## Change in volume per atom, density of states near the Fermi level and distance to the site's neighbours for a set of phosphorus-doped crystals

The table below lists the calculated change in volume per atom, density of states near the Fermi level and distance to the site's neighbours of 14 phosphorus-doped crystals. All values were obtained with HSE06 in the unnamed plane-wave code.

| crystal | crystal structure | defect | change in volume (%) | DOS within 0.4 eV of the Fermi level (states/eV per atom) | mean distance to neighbours (Å) |
|---|---|---|---|---|---|
| La2CuO4 | I4/mmm | P-doped, cell of 35 atoms | 5.4 | 0.01 | 2.2046 |
| Sr2RuO4 | I4/mmm | P-doped, cell of 35 atoms | 4.1 | 0.24 | 2.0715 |
| Ti2AlN | P6_3/mmc | P-doped, cell of 32 atoms | 3.6 | 0.33 | 2.2403 |
| YC2 | I4/mmm | P-doped, cell of 24 atoms | 3.2 | 0.21 | 1.7008 |
| Sc2C | CdI2 type | P-doped, cell of 27 atoms | 3.1 | 0.59 | 2.4962 |
| NbC | rock salt | P-doped, cell of 54 atoms | 1.7 | 0.30 | 2.4077 |
| TiS | NiAs type | P-doped, cell of 36 atoms | 0.3 | 0.36 | 2.4537 |
| Si2Ge9C | P3m1 | P-doped, cell of 36 atoms | 0.0 | 0.11 | 2.3882 |
| Nb3S4 | P6_3/m | P-doped, cell of 28 atoms | 0.0 | 0.27 | 2.5352 |
| Ti5Se4 | I4/m | P-doped, cell of 27 atoms | -0.2 | 0.56 | 2.5013 |
| Si6GeC | R3m | P-doped, cell of 32 atoms | -0.3 | 0.09 | 2.0724 |
| InAs | rock salt | P-doped, cell of 32 atoms | -0.6 | 0.48 | 2.7683 |
| Hf5Te4 | I4/m | P-doped, cell of 27 atoms | -1.1 | 0.46 | 2.6832 |
| IrO2 | P4_2/mnm | P-doped, cell of 24 atoms | -3.3 | 0.26 | 1.7528 |

The highest density of states near the Fermi level in the table belongs to P-doped Sc2C, at 0.59 states/eV per atom, and the lowest to P-doped La2CuO4, at 0.01 states/eV per atom. When the crystals are compared pairwise, the one with the higher density of states near the Fermi level mostly has the larger distance to the site's neighbours too.

An exception is found in P-doped YC2 and P-doped La2CuO4. The density of states near the Fermi level is 0.21 states/eV per atom for P-doped YC2 and 0.01 states/eV per atom for P-doped La2CuO4, so P-doped YC2 has the higher density of states near the Fermi level, while its distance to the site's neighbours, 1.7008 Å, is smaller than that of P-doped La2CuO4, 2.2046 Å. Averaged over the 3 crystals that contain oxygen, the density of states near the Fermi level is 0.17 states/eV per atom. For the remaining crystals the average is 0.34 states/eV per atom.